### Crystals of three elements: Debye temperature, volume per atom and longitudinal speed of sound

The table lists Debye temperature, volume per atom and longitudinal speed of sound for 12 crystals of three elements. All values were calculated with SevenNet-l3i5 in SevenNet 0.13.0.

| crystal | structure | elastic Debye temperature (K) | volume per atom (Å³) | longitudinal speed of sound (km/s) |
|---|---|---|---|---|
| Cr8BC3 | P422 | 702.3 | 9.1 | 8.263 |
| Al8Co3Ni5 | Pmmm | 435.7 | 12.0 | 6.278 |
| W3SeO12 | R-3 | 523.7 | 12.6 | 5.489 |
| RuBiO3 | R3m | 248.6 | 13.6 | 4.076 |
| Ca2AgO3 | C2/m | 431.2 | 14.0 | 5.578 |
| HfSnO4 | C2/m | 349.5 | 14.2 | 5.639 |
| TiTaAl4 | Amm2 | 349.6 | 16.1 | 5.562 |
| SnSiO4 | F-43m | 340.6 | 22.8 | 7.022 |
| MgGaIn2 | I-4m2 | 71.2 | 23.5 | 2.709 |
| ThNiSn | half-Heusler | 221.9 | 23.6 | 4.173 |
| LiGaSe2 | Ima2 | 209.3 | 24.0 | 3.522 |
| Mg6Se5S | R3 | 271.9 | 26.3 | 4.816 |

Of all the crystals here, Cr8BC3 has the highest longitudinal speed of sound. Its value is 8.263 km/s. The lowest longitudinal speed of sound is that of MgGaIn2, 2.709 km/s. Look at Debye temperature and longitudinal speed of sound side by side. A higher Debye temperature usually comes with a higher longitudinal speed of sound. One exception is W3SeO12 compared with SnSiO4. The Debye temperature of W3SeO12 is higher (523.7 K against 340.6 K). Its longitudinal speed of sound, 5.489 km/s, is still lower than the 7.022 km/s of SnSiO4.